Calculations with CP2K 2026.2 at the PBE level supply the band gaps of the 15 crystals that contain aluminium assembled in the table. The geometries entering these calculations stem from an earlier relaxation with PBEsol. Unlike the other entries, the mean atomic mass is taken from the formula rather than from the calculations.

```
crystal            band gap (eV)  mean atomic mass (u)
LuZr2AlO7 (Imma)             1.1                  45.1
Al8SbAs3P4 (R3m)             0.9                  42.9
Al3GaP4 (P-43m)              1.7                  34.3
LuYAl2O6 (P4/mmm)            3.0                  41.4
Al4GaSb2P3 (R3m)             0.0                  51.4
ScAl2N3 (Cmc2_1)             2.9                  23.5
MgAlInO4 (R3m)               2.6                  32.9
Al5Co (R-3c)                 0.0                  32.3
Zr6AlSb (C2/m)               0.0                  87.0
Ta2NbAl12W (Pmmm)            0.0                  60.2
Al4GaAs5 (I-4)               1.5                  55.2
Zr3Hf2Al (R32)               0.0                 109.6
NbAl2Ru (I-4m2)              0.0                  62.0
LaAlO3 (Imma)                3.7                  42.8
ZrHfAl2Ni2 (Amm2)            0.0                  73.5
```

The data suggest that the band gap is generally smaller in crystals whose mean atomic mass is higher. One departure from the trend concerns Al4GaAs5 and Al5Co. Although the mean atomic mass of Al4GaAs5 is higher, at 55.2 u compared with 32.3 u, its band gap is larger, 1.5 eV against 0.0 eV.

The comparison of MgAlInO4 and Al5Co is instructive: their mean atomic masses, 32.9 u and 32.3 u, nearly coincide, yet their band gaps of 2.6 eV and 0.0 eV are clearly apart. Those 4 crystals in the table that contain oxygen show a mean band gap of 2.6 eV, the rest one of 0.6 eV.